### Maximum atomic spin moment and electron affinity for a set of single layers

For 13 single layers, the maximum atomic spin moment and electron affinity were calculated with HSE06, using VASP, and are collected in the table below. The crystal structures were relaxed beforehand with PBEsol.

```
crystal    max. spin moment of an atom (μB)  electron affinity (eV)
MgMnH4O4                                4.6                     1.3
CoF2                                    2.8                     3.4
MnBiSbTe4                               4.4                     3.8
CoBr2                                   2.6                     3.9
CrSnTe3                                 3.4                     4.2
MnBi2Se4                                4.5                     4.3
CrOF                                    2.9                     4.3
CrGaBr6                                 3.1                     4.3
Na2ReBr6                                2.6                     4.6
VBr3                                    1.9                     4.9
VCrCl6                                  3.0                     4.9
CuF2                                    0.8                     5.0
VCl3                                    1.9                     5.0
```

- On the whole, the maximum atomic spin moment and the electron affinity move in opposite directions: where the maximum atomic spin moment is larger, the electron affinity is mostly smaller.
- Compare MnBi2Se4 with CoF2: the maximum atomic spin moment is larger for MnBi2Se4 (4.5 μB) than for CoF2 (2.8 μB), while the electron affinity of MnBi2Se4 (4.3 eV) is larger than that of CoF2 (3.4 eV). This is an exception to the tendency.
- The maximum atomic spin moment ranges from 0.8 μB for CuF2 to 4.6 μB for MgMnH4O4.